Calculated density of states near the Fermi level and maximum atomic spin moment of point defects in crystals that contain cobalt

For 11 point defects in crystals that contain cobalt, the table gives the density of states near the Fermi level and maximum atomic spin moment as obtained from LDA calculations carried out with SIESTA. The geometries entering these calculations come from an earlier relaxation with r2SCAN.

| crystal | crystal structure | defect | DOS within 0.4 eV of the Fermi level (states/eV per atom) | max. spin moment of an atom (μB) |
|---|---|---|---|---|
| FeCo | CsCl type | Fe-on-Co antisite, cell of 32 atoms | 0.96 | 2.763 |
| MnFeCo3Ni3 | P4mm | 16.7% Pd | 1.35 | 2.722 |
| CoNiB | Ima2 | 12.5% Mn | 1.01 | 2.427 |
| CoNi | R-3m | Co-on-Ni antisite, cell of 32 atoms | 1.30 | 1.587 |
| CoPdO2 | R-3m | Co-on-Pd antisite, cell of 28 atoms | 0.61 | 1.571 |
| CaCo2As2 | I4/mmm | As vacancy, cell of 24 atoms | 0.92 | 0.529 |
| BaCo2Ge2 | I4/mmm | 25% Zn | 0.79 | 0.311 |
| CoNiPt2Si2 | R3m | 25% Zn | 0.73 | 0.243 |
| CoSi | CsCl type | Zn-doped, cell of 32 atoms | 0.82 | 0.212 |
| Al3CoCuIr | P4mm | Cd-doped, cell of 24 atoms | 0.34 | 0.003 |
| Al4CoNi3 | Pmmm | 16.7% Ag | 0.48 | 0.001 |

If the crystals are compared in pairs, the one with the larger maximum atomic spin moment mostly has the higher density of states near the Fermi level too. The Co-on-Pd antisite in CoPdO2 and Zn-doped CoSi go against this trend. The Co-on-Pd antisite in CoPdO2 has the larger maximum atomic spin moment of the two (1.571 μB against 0.212 μB), yet its density of states near the Fermi level, 0.61 states/eV per atom, is lower than that of Zn-doped CoSi, 0.82 states/eV per atom.